### Defect formation energy and gap between filled and empty levels of point defects in crystals that contain magnesium

The table lists the defect formation energy and gap between filled and empty levels of 7 point defects in crystals that contain magnesium, calculated with PBEsol in the unnamed plane-wave code.

| crystal | crystal structure | defect | defect formation energy (eV) | gap between filled and empty levels (eV) |
|---|---|---|---|---|
| MgHgTeSe | R3m | F interstitial, cell of 29 atoms | -3.4 | 0.000 |
| Ba2MgP2 | Ibam | Mg interstitial, cell of 31 atoms | 1.3 | 0.000 |
| Mg2SnS3 | Immm | Sn vacancy, cell of 29 atoms | 0.2 | 0.135 |
| Sr2MgB2S6 | C2/m | S vacancy (3-fold site), cell of 32 atoms | 3.5 | 0.491 |
| MgZnSe2 | R3m | Zn interstitial, cell of 29 atoms | 2.4 | 0.870 |
| MgZn6Te7 | R3m | Te interstitial, cell of 43 atoms | 1.6 | 1.244 |
| Mg2Al3GaO8 | R-3m | O vacancy (next to 3 Al and 1 Mg), cell of 27 atoms | 6.7 | 2.036 |

The defect formation energy ranges from -3.4 eV for the F interstitial in MgHgTeSe to 6.7 eV for the O vacancy in Mg2Al3GaO8. Crystals with a higher defect formation energy tend to have a larger gap between filled and empty levels, though not in every case. The S vacancy in Sr2MgB2S6 runs against this: its defect formation energy is higher than that of the Te interstitial in MgZn6Te7 (3.5 eV against 1.6 eV), yet its gap between filled and empty levels is smaller (0.491 eV against 1.244 eV). Each defect is neutral, and its energy is for atoms exchanged with the pure elements.